Calculated mean nearest-neighbour distance and layer spacing of sheets that contain tungsten

The following table gives calculated values for the mean nearest-neighbour distance and layer spacing of 15 sheets that contain tungsten. All values come from PET-MAD-S 1.6+D3(BJ) calculations performed in UPET 0.3.1.

\begin{tabular}{lrrr}
\hline
crystal & form & mean nearest-neighbour distance (Å) & layer spacing (Å) \\
\hline
WMoO4 & 3 layers & 2.0118 & 5.17 \\
WMoS4 & 2 layers & 2.4033 & 6.13 \\
W2MoS6 & 2 layers & 2.4046 & 6.14 \\
W3MoS8 & 2 layers & 2.4055 & 6.14 \\
WS2 & 5 layers & 2.4080 & 6.13 \\
W3SeS5 & 2 layers & 2.4185 & 6.22 \\
W2MoSe2S4 & 2 layers & 2.4293 & 6.30 \\
W3Se2S4 & 2 layers & 2.4304 & 6.28 \\
WSeS & 5 layers & 2.4500 & 6.38 \\
W2SnSe2S4 & 2 layers & 2.4613 & 6.28 \\
WMoSe4 & 2 layers & 2.5218 & 6.58 \\
WSe2 & parallel, Se over Se & 2.5297 & 7.08 \\
W2TeSe3 & 2 layers & 2.5575 & 6.61 \\
WAsBr & 2 layers & 2.5616 & 6.67 \\
WMoTe2Se2 & 3 layers & 2.6097 & 6.77 \\
\hline
\end{tabular}

Among the crystals in the table, WMoTe2Se2 has the largest mean nearest-neighbour distance, at 2.6097 Å, while WMoO4 has the smallest, at 2.0118 Å. A larger layer spacing is usually accompanied by a larger mean nearest-neighbour distance in this table. An exception is W2MoS6 compared with WS2. Its layer spacing is larger: 6.14 Å versus 6.13 Å. Its mean nearest-neighbour distance is smaller: 2.4046 Å versus 2.4080 Å.